# Single layers and their calculated electron affinity, mean nearest-neighbour distance and maximum atomic spin moment

The table below gives electron affinity, mean nearest-neighbour distance and maximum atomic spin moment for 7 single layers. All values were obtained from TPSS calculations carried out in VASP.

```
crystal	electron affinity (eV)	mean nearest-neighbour distance (Å)	max. spin moment of an atom (μB)
CuF2	6.68	1.929	0.723
NiF2	5.38	2.028	1.702
NiCl2	5.31	2.399	1.500
NiBr2	5.10	2.547	1.432
NiI2	4.83	2.739	1.299
CrGeTe3	4.56	2.609	3.113
MnBi2Te4	3.99	2.995	4.229
```

A larger mean nearest-neighbour distance is mostly accompanied by a smaller electron affinity in this set, though not in every case. NiI2 runs against this trend. Its mean nearest-neighbour distance is larger than that of CrGeTe3 (2.739 Å against 2.609 Å), yet its electron affinity is larger (4.83 eV against 4.56 eV). The values of the electron affinity span a range between MnBi2Te4, at 3.99 eV, and CuF2, at 6.68 eV.